What follows is a table of electron affinity, ionisation energy and minimum direct gap for 11 films with (001) faces, computed with PBE+D3(BJ) in VASP. The structures were not relaxed with the same method. That step had been done with PBEsol beforehand.

| crystal | crystal structure | film | electron affinity (eV) | ionisation energy (eV) | minimum direct gap (eV) |
|---|---|---|---|---|---|
| SnO2(001) | rutile | 6.4 Å | 6.01 | 6.842 | 0.84 |
| Ge(001) | diamond | 4.3 Å, H-capped | 3.24 | 5.375 | 2.13 |
| KClO4(001) | Pnma | 3.6 Å | 1.79 | 7.320 | 5.53 |
| SiO2(001) | P4_12_12 | 7.0 Å | 4.56 | 8.081 | 3.55 |
| KCl(001) | rock salt | 9.3 Å | 1.19 | 6.208 | 5.02 |
| SiGeSn(001) | C2/m | 16.0 Å, H-capped | 3.97 | 4.556 | 0.67 |
| SiGeO4(001) | C2 | 6.3 Å | 5.20 | 8.068 | 2.88 |
| Na3AlP2(001) | Ibam | 4.5 Å | 2.15 | 2.876 | 1.02 |
| Na3PS4(001) | I-43m | 10.4 Å | 3.25 | 5.762 | 2.51 |
| ZnO(001) | rock salt | 12.8 Å | 4.25 | 5.072 | 2.27 |
| Ba2PbO4(001) | I4/mmm | 13.3 Å | 2.42 | 3.992 | 1.69 |

- Of the crystals in the table, SiO2(001) has the highest ionisation energy (8.081 eV) and Na3AlP2(001) the lowest ionisation energy (2.876 eV).
- On the whole, the ionisation energy goes up with the minimum direct gap: where the minimum direct gap is larger, the ionisation energy is mostly higher too.
- The tendency does not hold for ZnO(001) and SnO2(001). Although ZnO(001) has a larger minimum direct gap (2.27 eV against 0.84 eV), its ionisation energy (5.072 eV) is lower than that of SnO2(001) (6.842 eV).
- Likewise, KClO4(001) has a larger minimum direct gap than SiO2(001) (5.53 eV and 3.55 eV), but the ionisation energy of KClO4(001) is lower than that of SiO2(001), with 7.320 eV against 8.081 eV.
- Among the 6 crystals that contain oxygen, the ionisation energy averages 6.562 eV, while the other crystals average 4.955 eV.